Worked example: outward shift of the neighbours and maximum shift of a host atom of selenium vacancies in crystals that contain sulfur

A table of 18 selenium vacancies in crystals that contain sulfur is given below, with the outward shift of the neighbours and maximum shift of a host atom of each. These quantities were computed with PBE+D3(BJ), and the unnamed code was used for the calculations.

| crystal | crystal structure | defect | mean outward shift of neighbours (Å) | max. shift of a host atom (Å) |
|---|---|---|---|---|
| VSeS | P-6m2 | Se vacancy (site 2 of 2), cell of 35 atoms | 0.450 | 1.57 |
| TiPt3Se7S | P3m1 | Se vacancy (site 5 of 7), cell of 35 atoms | 0.374 | 0.40 |
| Hf4TiSe8S2 | P3m1 | Se vacancy (site 3 of 8), cell of 44 atoms | 0.275 | 0.29 |
| GeSeS | P-3m1 | Se vacancy, cell of 53 atoms | 0.228 | 0.23 |
| Nb2W2Se7S | P3m1 | Se vacancy (site 4 of 7), cell of 47 atoms | 0.149 | 0.27 |
| ZrHfSn4Se4S8 | Cm | Se vacancy (site 2 of 4), cell of 35 atoms | 0.069 | 0.11 |
| Hf3TiSe4S4 | P3m1 | Se vacancy (site 1 of 4), cell of 47 atoms | 0.047 | 0.05 |
| Hf2TeSe2S | P3m1 | Se vacancy (site 1 of 2), cell of 23 atoms | 0.033 | 0.03 |
| Hf2Te2SeS | Cm | Se vacancy (site 1 of 2), cell of 23 atoms | −0.007 | 0.06 |
| TiSn2Se3S3 | P3m1 | Se vacancy (site 1 of 3), cell of 35 atoms | −0.029 | 0.67 |
| Pt2Se3S | P-3m1 | Se vacancy (site 2 of 3), cell of 35 atoms | −0.032 | 0.09 |
| Mo4TeSe4S3 | Pm | Se vacancy (site 1 of 4), cell of 23 atoms | −0.036 | 0.10 |
| TaW2SnSe3S5 | P3m1 | Se vacancy (next to 3 W), cell of 47 atoms | −0.038 | 0.38 |
| MoSeS | P-6m2 | Se vacancy, cell of 23 atoms | −0.049 | 0.06 |
| W2SeS3 | P3m1 | Se vacancy, cell of 23 atoms | −0.063 | 0.08 |
| GaTlSeS | P3m1 | Se vacancy (next to 3 Tl), cell of 31 atoms | −0.143 | 1.01 |
| Ga3InSeS3 | P3m1 | Se vacancy, cell of 31 atoms | −0.209 | 0.22 |
| In8TeSe6S | Cm | Se vacancy (site 2 of 6), cell of 31 atoms | −0.269 | 0.30 |

The outward shift of the neighbours ranges from −0.269 Å for the Se vacancy in In8TeSe6S to 0.450 Å for the Se vacancy in VSeS. If the outward shift of the neighbours and the maximum shift of a host atom of the crystals are compared, no clear pattern is found.